## Crystals of three elements and their calculated band gap, formation energy, volume per atom and density

This table gathers calculated values of the band gap, formation energy, volume per atom and density for 10 crystals of three elements. All of them come from r2SCAN calculations run in the unnamed plane-wave code.

```
crystal            band gap (eV)  formation energy (eV/atom)  volume per atom (Å³)  density (g/cm³)
Zr3AlIn2 (P4/mmm)           0.00                     -0.4588                 21.04              7.0
SrPdAs (P6_3/mmc)           0.00                     -1.0897                 23.73              6.3
TaNbAl6 (P4/mmm)            0.00                     -0.4295                 15.70              5.8
Si3Ge3N8 (P-6)              3.79                     -0.7132                 11.31              4.3
VCu3O4 (I-42m)              0.43                     -1.3414                 11.47              5.5
Ta3VO10 (P1)                2.35                     -2.9056                 11.54              7.7
Cs3KF4 (Pm-3m)              5.88                     -2.8364                 25.57              4.2
MgCdO2 (R-3m)               2.06                     -2.0552                 11.18              6.3
TaW2Si6 (Fmmm)              0.00                     -0.3288                 13.75              9.6
PdPtSi2 (Pmc2_1)            0.00                     -0.6036                 14.93              9.9
```

In general, a larger band gap goes along with a lower formation energy in these crystals, with some exceptions. The tendency does not hold for Si3Ge3N8 and VCu3O4. Here the crystal with the larger band gap is Si3Ge3N8 (3.79 eV against 0.43 eV), but the formation energy of Si3Ge3N8 (-0.7132 eV/atom) is higher than that of VCu3O4 (-1.3414 eV/atom).